### Table of maximum shift of a host atom, maximum gap near the Fermi level and outward shift of the neighbours: gallium vacancies in crystals that contain arsenic

The maximum shift of a host atom, maximum gap near the Fermi level and outward shift of the neighbours below were calculated for 10 gallium vacancies in crystals that contain arsenic with r2SCAN, using the unnamed code.

```
crystal	crystal structure	defect	max. shift of a host atom (Å)	max. gap near the Fermi level (eV)	mean outward shift of neighbours (Å)
Ga2AsP	Pm	Ga vacancy (site 6 of 6), cell of 23 atoms	0.109	1.31	-0.056
GaInAsP	Pmm2	Ga vacancy (site 2 of 3), cell of 23 atoms	0.127	0.71	-0.062
Al5Ga3AsP7	R3m	Ga vacancy (site 2 of 3), cell of 47 atoms	0.106	1.27	-0.096
Ga3InAs4	Amm2	Ga vacancy (site 2 of 2), cell of 31 atoms	0.222	0.65	-0.149
GaInAs2	Amm2	Ga vacancy (site 2 of 2), cell of 31 atoms	0.258	0.38	-0.154
Al3Ga4As7	R3m	Ga vacancy (site 3 of 4), cell of 55 atoms	0.228	0.87	-0.155
Ga3As2P	I-4m2	Ga vacancy (next to 2 As and 2 P), cell of 29 atoms	0.253	1.28	-0.162
Ga5As4P	Imm2	Ga vacancy (next to 2 As and 2 P), cell of 29 atoms	0.277	1.06	-0.183
Al3Ga3SbAs5	P3m1	Ga vacancy (next to 3 As and 1 Sb), cell of 47 atoms	0.477	0.32	-0.229
AlGaSbAs	R3m	Ga vacancy, +0.8% biaxial strain in the (0001) plane, cell of 27 atoms	0.351	0.40	-0.273
```

The outward shift of the neighbours is largest for the Ga vacancy in Ga2AsP, at −0.056 Å, and smallest for the Ga vacancy in AlGaSbAs, at −0.273 Å. A larger outward shift of the neighbours tends to go with a smaller maximum shift of a host atom. Against this tendency, the outward shift of the neighbours of the Ga vacancy in Ga2AsP exceeds that of the Ga vacancy in Al5Ga3AsP7 (−0.056 Å against −0.096 Å), while its maximum shift of a host atom is larger: 0.109 Å against 0.106 Å. The 5 entries that contain phosphorus average −0.112 Å in outward shift of the neighbours, against −0.192 Å for all other entries.